## Computed minimum direct gaps for crystals that contain silicon

Below are minimum direct gaps of 13 crystals that contain silicon, calculated with PBE using SIESTA. The crystal structures used here were relaxed with PBEsol first. Mean atomic mass comes straight from the formula, not from the calculations.

```
crystal,minimum direct gap (eV),mean atomic mass (u)
Mg2TiSiO6 (R3),3.5,22
Si5GeC6 (P3m1),3.1,24
ZrSi7C8 (P3m1),1.0,24
Ti3SiO8 (R-3),2.1,25
MgZnSiO4 (I2_12_12_1),3.7,26
HfTiSi4N8 (Pm),2.2,32
Ge2SiN4 (Pm),3.0,33
Si7Ge (Cm),0.7,34
ZrSiGe2O6 (Pmm2),2.3,36
ZrHfSi2O8 (Pmm2),1.6,38
LaLuSi2O7 (C2),4.8,44
Si10Ge5Sn (P1),0.5,48
Hf3Si3N8 (R3),2.8,52
```

In this set, the minimum direct gap shows no clear trend with the mean atomic mass. Mean minimum direct gap: 3.0 eV for the 6 crystals that contain oxygen, 1.9 eV for the others. The minimum direct gap ranges from 0.5 eV for Si10Ge5Sn to 4.8 eV for LaLuSi2O7.